# Calculated density and Debye temperature for crystals of space group P4/mmm that contain oxygen

Below you will find density and Debye temperature of 13 crystals of space group P4/mmm that contain oxygen. The numbers come from PBE calculations run in SIESTA 5.4.2. Unlike the other columns, mean atomic mass follows from the chemical formula alone.

```
crystal    mean atomic mass (u)  density (g/cm³)  elastic Debye temperature (K)
SrPbO2                       82             7.52                         321.08
CuPbO2                       76             8.86                         320.23
LiHgO                        75             9.12                         288.53
HfWO4                        71            11.16                         482.21
BaPdO2                       69             6.94                         356.65
ZnCdO2                       52             7.21                         421.54
CdCuO2                       52             7.20                         374.17
MoSeO2                       52             4.68                         492.04
SrZnO2                       46             5.34                         466.03
SrCuO2                       46             5.54                         477.10
LiAgO                        44             5.78                         348.07
Na2TaNbO6                    42             5.49                         634.28
CaCuO2                       34             4.62                         542.76
```

For Debye temperature, the range runs from 288.53 K for LiHgO up to 634.28 K for Na2TaNbO6. In most cases a higher mean atomic mass goes along with a lower Debye temperature. Compare HfWO4 with LiAgO: HfWO4 has the higher mean atomic mass, 71 u against 44 u, and still its Debye temperature is higher, 482.21 K against 348.07 K.